The following table gives minimum direct gaps for 7 crystals that contain titanium. These are calculated values, obtained with the unnamed code at the HISS level. All structures were first relaxed at the HSE06 level. Unlike the other columns, the mean atomic mass is fixed by the formula and not calculated.

```
crystal	mean atomic mass (u)	minimum direct gap (eV)
BaTiS4 (C2/c)	52.2	2.845
Ti3Pb2O8 (C2/m)	52.8	3.875
PbTiO3 (P4mm)	60.6	4.475
Sr2TiO4 (I4/mmm)	41.0	4.503
TiO2 (Pbcn)	26.6	5.061
TiZnO3 (R-3)	32.2	5.658
MgTiO3 (R3c)	24.0	6.199
```

MgTiO3 shows the largest minimum direct gap in the table, at 6.199 eV, whilst BaTiS4 shows the smallest, at 2.845 eV. Broadly, minimum direct gap and mean atomic mass move in opposite directions: where the minimum direct gap is larger, the mean atomic mass is usually lower.

Compare PbTiO3 with BaTiS4: minimum direct gap 4.475 eV against 2.845 eV, mean atomic mass 60.6 u against 52.2 u. Here the larger minimum direct gap comes with a higher mean atomic mass, contrary to the tendency. The minimum direct gap hardly differs between PbTiO3 and Sr2TiO4 (4.475 eV, 4.503 eV), whereas the mean atomic mass does (60.6 u, 41.0 u).